The band gap and formation energy of 10 crystals of space group Imm2 that contain sulfur were calculated with PBEsol in Quantum ESPRESSO, and the results are collected in the following table. The mean atomic mass is included for reference. It is derived from the formula rather than from the calculations.

\begin{tabular}{lrrr}
\hline
crystal & band gap (eV) & formation energy (eV/atom) & mean atomic mass (u) \\
\hline
MgCd2S3 & 1.646 & -0.892 & 57.55 \\
MgZn4Se4S & 1.458 & -0.801 & 63.38 \\
Zn2CdSe2S & 0.964 & -0.652 & 72.20 \\
MgCd4Se4S & 0.804 & -0.710 & 82.19 \\
Cd5Te2Se2S & 0.398 & -0.475 & 100.73 \\
Hg7SeS6 & 0.000 & -0.180 & 119.68 \\
ZnHg2Te2S & 0.000 & -0.231 & 125.64 \\
MgHg4Se4S & 0.000 & -0.406 & 117.46 \\
NbV2WS8 & 0.000 & -0.790 & 52.93 \\
Al2W2S5O3 & 0.000 & -1.264 & 52.50 \\
\hline
\end{tabular}

Formation energy and mean atomic mass are positively correlated in this set: crystals whose formation energy is higher mostly have a higher mean atomic mass. Compared with MgCd4Se4S, Zn2CdSe2S combines a higher formation energy (-0.652 eV/atom versus -0.710 eV/atom) with a lower mean atomic mass (72.20 u versus 82.19 u), contrary to the tendency stated above. Compared with measurement, band gaps from PBEsol are usually too small.